Results for crystals that contain rubidium: volume per atom and effective electron mass

This table holds the calculated volume per atom and effective electron mass of 15 crystals that contain rubidium. The calculations were done in CP2K at the PBEsol level.

| crystal | structure | volume per atom (Å³) | electron mass (mₑ) |
|---|---|---|---|
| RbI | rock salt | 49.355 | 0.32 |
| RbLiGe2 | Imm2 | 40.091 | 0.55 |
| Rb4HCl3 | I4/mmm | 33.527 | 0.84 |
| RbCdBr3 | P6_3/mmc | 33.474 | 0.29 |
| RbCdBr3 | cubic perovskite | 33.368 | 0.13 |
| Rb3AgCl4 | Pm-3m | 31.550 | 0.38 |
| Cs3RbAg2Bi2F12 | P-4m2 | 20.465 | 0.70 |
| CsRb3Ag2Bi2F12 | P-4m2 | 20.176 | 0.69 |
| RbBrO3 | R3m | 18.145 | 0.73 |
| RbClO4 | P4_2/nmc | 17.823 | 0.65 |
| RbCdF3 | cubic perovskite | 17.485 | 0.42 |
| Rb2ZnF4 | I4/mmm | 16.955 | 0.49 |
| RbLiO | P4/nmm | 16.763 | 0.36 |
| Rb2KTaO8 | I-42m | 16.185 | 1.43 |
| RbHf2GaO6 | P4/mmm | 14.310 | 0.44 |

- Rb2KTaO8 has the largest effective electron mass of all entries (1.43 mₑ), while RbCdBr3 (cubic perovskite) has the smallest (0.13 mₑ).
- There is no clear connection between the volume per atom and the effective electron mass of these crystals.
- Among the entries, 3 crystals contain cadmium. Their effective electron mass averages 0.28 mₑ, and that of the other crystals 0.63 mₑ.
- Rb4HCl3 and RbCdBr3 (cubic perovskite) have nearly the same volume per atom (33.527 Å³ and 33.368 Å³), but clearly different values of the effective electron mass: 0.84 mₑ and 0.13 mₑ.